### Computed Poisson's ratio and density for a set of crystals that contain selenium

For 14 crystals that contain selenium, the Poisson's ratio and density were calculated with SevenNet-l3i5 in SevenNet and are given in the table.

```
crystal         structure  Poisson's ratio  density (g/cm³)
Na4Mg2SeS3             P1             0.28            2.010
Ba2CuSe3              P-6             0.46            4.002
LiGaSe2              Ima2             0.32            4.055
Zn6Be2TeSeS6           Pm             0.32            4.119
MnSe          zinc blende             0.45            4.239
Cd4TeSeS2              Cm             0.37            5.073
Zn6Te4SeS              P3             0.33            5.202
WSe3O12               R-3             0.12            5.987
La2HSe2F            P-6m2             0.28            6.110
LaSeO                Cmce             0.31            6.145
Zr5Se4               I4/m             0.30            6.254
ZnHgSe2              P3m1             0.35            6.482
Ag2Sb2Te3Se        I4/mmm             0.36            6.925
ZrHfSe4            P2_1/m             0.33            6.932
```

Poisson's ratio ranges from 0.12 for WSe3O12 to 0.46 for Ba2CuSe3. Density does not follow Poisson's ratio in any clear way across these crystals.